Calculated minimum direct gap, ionisation energy and mean nearest-neighbour distance for 11 films with (110) faces. Method: LDA. Code: GPAW 26.7.0.

```
crystal          crystal structure                    film  minimum direct gap (eV)  ionisation energy (eV)  mean nearest-neighbour distance (Å)
InAlN2(110)                  I-42d                   4.9 Å                      0.8                    5.30                                 1.87
SnPb2TeSe2(110)             I4/mmm                   9.2 Å                      0.2                    4.27                                 2.95
ZrSiO4(110)               I4_1/amd                   7.0 Å                      4.3                    8.07                                 1.72
CsCl(110)                CsCl type                  14.0 Å                      4.6                    5.67                                 3.41
Ga2AsP(110)                      –  8 Å, As at the surface                      1.5                    5.20                                 2.35
SiO2(110)                   C222_1                   4.3 Å                      5.5                    8.63                                 1.63
K2Se3(110)                  Cmc2_1                   6.0 Å                      1.3                    4.40                                 2.69
CdSe(110)                rock salt                   4.0 Å                      0.7                    5.27                                 2.56
CdF2(110)                 fluorite                   5.6 Å                      3.0                    7.42                                 2.25
ZnSe(110)              zinc blende                   9.8 Å                      1.8                    5.79                                 2.37
AlAs(110)              zinc blende                   8.0 Å                      1.6                    5.56                                 2.42
```

Crystals with a higher ionisation energy mostly have a larger minimum direct gap too. Not without exceptions. InAlN2(110) and Ga2AsP(110) go against this. Ionisation energy: 5.30 eV for InAlN2(110), 5.20 eV for Ga2AsP(110). Minimum direct gap: 0.8 eV for InAlN2(110), 1.5 eV for Ga2AsP(110). So InAlN2(110) has the higher ionisation energy but the smaller minimum direct gap. Same for CdSe(110) and K2Se3(110). CdSe(110) has the higher ionisation energy, 5.27 eV against 4.40 eV. Its minimum direct gap of 0.7 eV is still smaller than the 1.3 eV of K2Se3(110). Similar ionisation energy, different minimum direct gap: CsCl(110) (5.67 eV, 4.6 eV) and AlAs(110) (5.56 eV, 1.6 eV). Largest value of minimum direct gap is for SiO2(110) (5.5 eV). Smallest is for SnPb2TeSe2(110) (0.2 eV). Of these crystals, 4 contain selenium. Their minimum direct gaps average 1.0 eV, against 3.0 eV for the others.